How crystals of space group R3m compare in formation energy, volume per atom and density

For 9 crystals of space group R3m, we calculated the formation energy, volume per atom and density. The calculations used PBEsol and were carried out in VASP 6.6.1. The mean atomic mass is not a computed result. It follows directly from each formula.

```json
[
  {"crystal": "Sc2Zn2CdO6", "formation energy (eV/atom)": -2.30, "mean atomic mass (u)": 39, "volume per atom (Å³)": 12.82, "density (g/cm³)": 5.1},
  {"crystal": "Sc3In2N5", "formation energy (eV/atom)": -1.04, "mean atomic mass (u)": 43, "volume per atom (Å³)": 14.73, "density (g/cm³)": 4.9},
  {"crystal": "MgZn4Hg3S8", "formation energy (eV/atom)": -0.62, "mean atomic mass (u)": 72, "volume per atom (Å³)": 21.83, "density (g/cm³)": 5.4},
  {"crystal": "TiMoSiC", "formation energy (eV/atom)": -0.49, "mean atomic mass (u)": 46, "volume per atom (Å³)": 12.77, "density (g/cm³)": 6.0},
  {"crystal": "Cd3GeS4", "formation energy (eV/atom)": -0.48, "mean atomic mass (u)": 67, "volume per atom (Å³)": 19.81, "density (g/cm³)": 5.6},
  {"crystal": "Zn2Pb3SeS4", "formation energy (eV/atom)": -0.47, "mean atomic mass (u)": 96, "volume per atom (Å³)": 22.07, "density (g/cm³)": 7.2},
  {"crystal": "Ga8SbAs2P5", "formation energy (eV/atom)": -0.31, "mean atomic mass (u)": 62, "volume per atom (Å³)": 21.69, "density (g/cm³)": 4.7},
  {"crystal": "GeSb2Te3Se", "formation energy (eV/atom)": -0.02, "mean atomic mass (u)": 111, "volume per atom (Å³)": 27.71, "density (g/cm³)": 6.7},
  {"crystal": "Ge5Sn2Pb", "formation energy (eV/atom)": 0.15, "mean atomic mass (u)": 101, "volume per atom (Å³)": 27.82, "density (g/cm³)": 6.0}
]
```

Of all the crystals here, Ge5Sn2Pb has the largest volume per atom, at 27.82 Å³. TiMoSiC has the smallest, at 12.77 Å³. Look down the table, and a pattern appears. A larger volume per atom generally goes with a higher mean atomic mass. Sc2Zn2CdO6 and TiMoSiC go against this tendency. Sc2Zn2CdO6 has the larger volume per atom, 12.82 Å³ against 12.77 Å³. Yet its mean atomic mass is lower, 39 u against 46 u. By volume per atom, Zn2Pb3SeS4 and Ga8SbAs2P5 are close to twins, at 22.07 Å³ and 21.69 Å³. By mean atomic mass, they are clearly apart, at 96 u and 62 u. Crystals that contain germanium number 3 here. They have a mean volume per atom of 25.11 Å³, while the others have one of 17.65 Å³.